## Crystals that contain lanthanum, computed density, formation energy and volume per atom

For 10 crystals that contain lanthanum, density, formation energy and volume per atom were computed. The method was PBE, and the program was VASP 6.6.1. The table shows the results.

```
crystal,structure,density (g/cm³),formation energy (eV/atom),volume per atom (Å³)
CaLa2Sc,P-3m1,4.300,0.093,35.0
LaY,NiAs type,5.409,0.040,35.0
LaTeCl,Pnma,5.824,-1.988,28.7
La3ScSi4Ge4,C222,5.444,-0.561,22.0
LaRu3Si2,P6/mmm,8.183,-0.634,16.9
La3AlO6,Amm2,6.005,-3.265,14.9
La2YScO6,P4/mmm,5.684,-3.165,14.8
LaTiO3,P-3m1,5.829,-2.887,13.4
La2TiRuO6,P4/mmm,6.972,-2.668,12.4
LaCrO3,cubic perovskite,6.698,-2.724,11.8
```

Sorted by formation energy, the crystals show a mostly rising volume per atom. A crystal with a higher formation energy usually has a larger volume per atom. Compare La2TiRuO6 and La3AlO6. For La2TiRuO6, the formation energy is -2.668 eV/atom, for La3AlO6 it is -3.265 eV/atom. So the formation energy of La2TiRuO6 is higher. But the volume per atom of La2TiRuO6, 12.4 Å³, is smaller than that of La3AlO6, 14.9 Å³. A further exception follows. LaCrO3 has a higher formation energy than La2YScO6 (-2.724 eV/atom against -3.165 eV/atom). Its volume per atom is smaller (11.8 Å³ against 14.8 Å³). For the 5 crystals that contain oxygen, the formation energy averages -2.942 eV/atom. For the remaining crystals it averages -0.610 eV/atom. The formation energy is highest for CaLa2Sc (0.093 eV/atom) and lowest for La3AlO6 (-3.265 eV/atom).

PBE usually gives volumes slightly larger than measured. Densities are therefore slightly too low. Some of these crystals exist only on paper. Calculations of this kind cannot tell which ones can be made.